### Calculated values of mean nearest-neighbour distance and minimum direct gap across crystals of space group C2

What follows is a table of mean nearest-neighbour distance and minimum direct gap for 11 crystals of space group C2, computed with VASP at the r2SCAN level.

```
crystal      mean nearest-neighbour distance (Å)  minimum direct gap (eV)
Y2TaNbO8                                  1.9592                    4.426
Ge2SnO6                                   1.7684                    3.359
In7As2P5                                  2.5694                    0.752
TaNb3Ga4O16                               1.9221                    3.796
Sc2TaNbO8                                 1.9373                    4.098
HfSi2O6                                   1.6515                    6.032
Zr3Si3N8                                  1.7984                    1.955
Rb4Ni3Pd3S8                               2.5170                    1.244
SiGe3O8                                   1.6939                    4.476
Al2Ga3Sb5                                 2.6618                    1.011
Cd4Sb6ICl                                 2.7817                    1.447
```

The mean nearest-neighbour distance ranges from 1.6515 Å for HfSi2O6 up to 2.7817 Å for Cd4Sb6ICl. Looking at the mean nearest-neighbour distance and the minimum direct gap side by side, one tends to fall as the other rises: a larger mean nearest-neighbour distance mostly comes with a smaller minimum direct gap. An example that runs the other way is Y2TaNbO8, whose mean nearest-neighbour distance of 1.9592 Å is larger than the 1.7684 Å of Ge2SnO6, while its minimum direct gap, 4.426 eV, is larger than the 3.359 eV found for Ge2SnO6.